### Results for crystals that contain silver, density, formation energy and volume per atom

What follows is a table of density, formation energy and volume per atom for 13 crystals that contain silver, computed with r2SCAN in the unnamed plane-wave code.

| crystal | density (g/cm³) | formation energy (eV/atom) | volume per atom (Å³) |
|---|---|---|---|
| Ag2SiPb (P6_3/mmc) | 8.350 | 0.5789 | 22.42 |
| NiAg5Sn2 (Pm) | 9.790 | 0.0727 | 17.71 |
| Ga4Ag3 (I4/mmm) | 8.215 | 0.0693 | 17.40 |
| In3Ag (P6_3/mmc) | 6.978 | 0.0575 | 26.91 |
| In5Ag (P4/mmm) | 7.761 | 0.0080 | 24.32 |
| Ag4Au4Sn (Imm2) | 13.694 | -0.0449 | 18.03 |
| TlAgTe (P-6m2) | 7.859 | -0.2355 | 30.98 |
| CaZrAg2Pb2 (P-62m) | 8.853 | -0.2663 | 23.80 |
| Ga2CuAgTe3Se (Pc) | 5.794 | -0.3475 | 27.68 |
| Li4Ag2BiSb (P-4m2) | 6.330 | -0.4445 | 18.83 |
| CaAgAs (P-62m) | 5.771 | -0.9059 | 21.38 |
| YScAg2S4 (Cmm2) | 4.823 | -1.4967 | 20.56 |
| Y2ScCuAg2O6 (C2) | 5.454 | -2.5053 | 15.17 |

By and large, the formation energy is higher for crystals whose density is higher. Not every crystal follows the trend. For CaZrAg2Pb2 the density is 8.853 g/cm³, higher than the 6.978 g/cm³ of In3Ag, and still its formation energy (-0.2663 eV/atom) is lower than that of In3Ag (0.0575 eV/atom). One more exception concerns Ag4Au4Sn and Ag2SiPb. The density is 13.694 g/cm³ for Ag4Au4Sn and 8.350 g/cm³ for Ag2SiPb, so the density of Ag4Au4Sn is higher. Even so, Ag4Au4Sn ends up with a formation energy of -0.0449 eV/atom, which is lower than the 0.5789 eV/atom of Ag2SiPb. Of all entries, Ag2SiPb shows the highest formation energy, 0.5789 eV/atom, and Y2ScCuAg2O6 the lowest, -2.5053 eV/atom.